For 15 crystals of four elements, the density and volume per atom given below were calculated with LDA in VASP 6.6.1. The mean atomic mass requires no calculation, since the formula alone fixes it.

```
crystal,structure,mean atomic mass (u),density (g/cm³),volume per atom (Å³)
Ta2Si2Ge3C,Cmm2,81.0,8.6,15.7
Be2SiSnN4,I-42m,27.6,4.9,9.4
AlB3As3N,P3m1,37.3,4.7,13.2
Nb2MoCN2,P3m1,53.6,8.5,10.5
Sr2LuNbO6,Amm2,53.9,6.5,13.8
Ta3VCr2C6,P3,64.2,10.3,10.3
Sc3Al2InN6,C2/m,32.3,5.2,10.3
VCo2MoSb4,P-6m2,94.0,9.0,17.4
KZr2BiO6,Fm-3m,52.7,6.4,13.7
KLaTi2O6,P4/mmm,37.0,5.3,11.5
TaAlCoIr,P4mm,114.8,14.3,13.3
ZrHfVN3,P-3m1,60.4,9.7,10.4
Sc2GeTe3S,Imm2,82.5,5.3,25.7
ScGa2InO6,P-6m2,39.5,6.0,11.0
Ga2In4As3P3,Cm,76.4,5.2,24.3
```

Crystals with a larger volume per atom tend to have a higher mean atomic mass as well. AlB3As3N is an exception: its volume per atom is larger than that of Ta3VCr2C6 (13.2 Å³ against 10.3 Å³), yet its mean atomic mass is lower (37.3 u against 64.2 u). The volume per atom is 13.2 Å³ for AlB3As3N and 13.3 Å³ for TaAlCoIr, nearly equal, whereas the mean atomic mass is clearly different at 37.3 u and 114.8 u respectively. Calculations of this kind do not show whether all of these crystals can be made, and some of them exist only on paper.